Crystals that contain molybdenum compared by band gap and Young's modulus

Below you'll find band gap and Young's modulus for 8 crystals that contain molybdenum. These are calculated values (rVV10, run in VASP 6.6.1). The mean atomic mass doesn't come out of the calculations at all. It is fixed by the formula.

```
crystal,structure,band gap (eV),mean atomic mass (u),Young's modulus (GPa)
MoS2,P6_3/mmc,0.8,53.4,90
WMoS4,P-6m2,0.9,68.0,93
WMoSe2S2,P3m1,0.5,83.6,87
WMoSe6,Amm2,0.0,94.2,52
WMoSe4,P-6m2,0.8,99.3,80
W3MoSe8,P-6m2,0.8,106.6,81
MoTe2,Pa-3,0.0,117.0,101
MoTe2,R3m,0.7,117.0,61
```

The Young's modulus ranges from 52 GPa for WMoSe6 up to 101 GPa for MoTe2 (Pa-3). I don't see any clear relation between the mean atomic mass and the Young's modulus in this table. For the 3 crystals that contain sulfur, the mean Young's modulus is 90 GPa. For all the others it is 75 GPa.